Data for crystals of three elements: mean nearest-neighbour distance and degree of spin polarisation near the Fermi level

The table lists the mean nearest-neighbour distance and degree of spin polarisation near the Fermi level of 9 crystals of three elements, calculated with PBE in GPAW. Mean atomic mass: computed from the formula, independent of the calculations.

```
crystal,mean nearest-neighbour distance (Å),degree of spin polarisation (%),mean atomic mass (u)
TiTaNi4 (F-43m),2.5184,16,77.26
GaCo2Sn (P4/mmm),2.5929,19,76.57
MnNi2Mo (P4/mmm),2.5713,19,67.07
Co3InN (Pm-3m),2.0860,40,61.13
LaFeS3 (cubic perovskite),2.4858,69,58.19
Co2SiGe (P2_1/m),2.3091,26,54.65
AlCo2Ni (Pmmm),2.4920,71,50.89
FeCoB2 (Pmn2_1),1.9628,65,34.10
FeBC (P-6m2),1.8616,63,26.22
```

- Extremes of degree of spin polarisation near the Fermi level: maximum 71 % (AlCo2Ni), minimum 16 % (TiTaNi4).
- The table shows a broad inverse relation between degree of spin polarisation near the Fermi level and mean atomic mass: a higher degree of spin polarisation near the Fermi level usually accompanies a lower mean atomic mass.
- An exception is LaFeS3: its degree of spin polarisation near the Fermi level is higher than that of FeBC (69 % against 63 %), yet its mean atomic mass is higher (58.19 u against 26.22 u).
- For the 3 members that contain iron, the mean degree of spin polarisation near the Fermi level is 66 %. For all other members it is 32 %.